Listed here are 7 crystals of space group Fmmm together with their volume per atom, lattice parameter b and density, which were computed with rev-vdW-DF2 using VASP. The mean atomic mass needs no calculation of the crystal and is obtained from the formula alone.

```
crystal,volume per atom (Å³),b (Å),mean atomic mass (u),density (g/cm³)
AuN2,15.38,6.73,75,8.1
AuO2,16.53,6.73,76,7.7
Sn,27.50,4.87,119,7.2
CuO2,12.63,6.08,32,4.2
CoO2,12.43,5.81,30,4.0
NiO2,12.57,6.10,30,4.0
C,8.79,4.27,12,2.3
```

There is a general tendency for the density to be higher in crystals whose lattice parameter b is larger. The tendency does not hold for every pair. NiO2 has the larger lattice parameter b (6.10 Å against 4.87 Å for Sn), yet its density of 4.0 g/cm³ is lower than that of Sn, at 7.2 g/cm³.